Crystals of space group I-4m2 that contain antimony: elastic constant C33, estimated Vickers hardness, Poisson's ratio and linear thermal expansion coefficient at 300 K

This table holds calculated elastic constant C33, estimated Vickers hardness, Poisson's ratio and linear thermal expansion coefficient at 300 K for 13 crystals of space group I-4m2 that contain antimony. The method is PET-OMAD-S, the program UPET. Calculations of this kind do not show whether all these crystals can be made. Some exist only on paper.

| crystal | C33 (GPa) | estimated Vickers hardness (GPa) | Poisson's ratio | linear thermal expansion at 300 K (×10⁻⁶/K) |
|---|---|---|---|---|
| AlIn4Sb5 | 63.0 | 3.17 | 0.291 | 1.3 |
| GaIn2Sb3 | 61.6 | 3.34 | 0.285 | 6.2 |
| In3SbP2 | 75.3 | 3.52 | 0.312 | 4.4 |
| AlIn2Sb2As | 70.5 | 3.66 | 0.286 | 6.8 |
| AlIn2Sb2P | 72.3 | 3.72 | 0.290 | 5.2 |
| AlGa2Sb3 | 72.7 | 4.12 | 0.263 | 6.5 |
| Ga2InSbAs2 | 80.1 | 4.26 | 0.278 | 6.6 |
| Al2InSbAs2 | 82.0 | 4.37 | 0.282 | 5.0 |
| Al2GaSbAs2 | 87.1 | 4.88 | 0.269 | 4.0 |
| AlGa2SbAs2 | 84.7 | 5.00 | 0.261 | 5.9 |
| Ga3SbAs2 | 85.4 | 5.12 | 0.253 | 7.0 |
| Ga3SbP2 | 99.8 | 5.41 | 0.269 | 4.5 |
| GaB2SbAs2 | 165.2 | 9.03 | 0.237 | 5.1 |

Crystals with a higher Poisson's ratio mostly have a lower estimated Vickers hardness. Exceptions exist. For AlIn2Sb2P, the Poisson's ratio is 0.290 and the estimated Vickers hardness 3.72 GPa, for GaIn2Sb3 they are 0.285 and 3.34 GPa, so the Poisson's ratio of AlIn2Sb2P is higher while its estimated Vickers hardness is higher. The mean Poisson's ratio is 0.289 among the 7 crystals that contain indium and 0.259 among the rest.